The table lists elastic constant C12, Debye temperature and elastic constant C11 for 13 crystals that contain silver. All values were calculated with MACE-MPA-0 in MACE 0.3.16.

```
crystal              C12 (GPa)  elastic Debye temperature (K)  C11 (GPa)
AlAgS2 (I-42d)           55.15                         262.78         77
NiAg9 (P-6m2)            74.65                         223.62        131
In5Ag (P4/mmm)           31.46                          90.41         48
Al6Ni3Ag (P-3m1)         83.04                         504.54        215
GaCd2AgS4 (I-42m)        46.95                         221.86         64
InNiAg (P3m1)            92.92                         210.41        166
CoCuAgIr (P3m1)         142.30                         295.52        287
Ti3Ag (Cu3Au type)      109.32                         221.67        115
NaLi4Ag3S4 (P-43m)       32.35                         258.09         68
Co4Ag3Pd (R-3m)         133.71                         333.23        264
Cd2AgAuSb2 (R3m)         56.22                         123.79         76
AgPb3 (Cu3Au type)       37.47                          96.78         48
La2TlCdAg4 (P4/mmm)      41.12                         143.02         73
```

At the top of the range is Al6Ni3Ag, with the highest Debye temperature: 504.54 K. At the bottom is In5Ag, with 90.41 K. Crystals with a higher Debye temperature mostly have a higher elastic constant C11 as well. The trend is not strict.

One exception is NaLi4Ag3S4 compared with InNiAg. The Debye temperature of NaLi4Ag3S4 is higher (258.09 K against 210.41 K). Its elastic constant C11, 68 GPa, is still lower than the 166 GPa of InNiAg. Split the table in two. The 3 crystals that contain nickel average 312.86 K in Debye temperature, the others 204.72 K.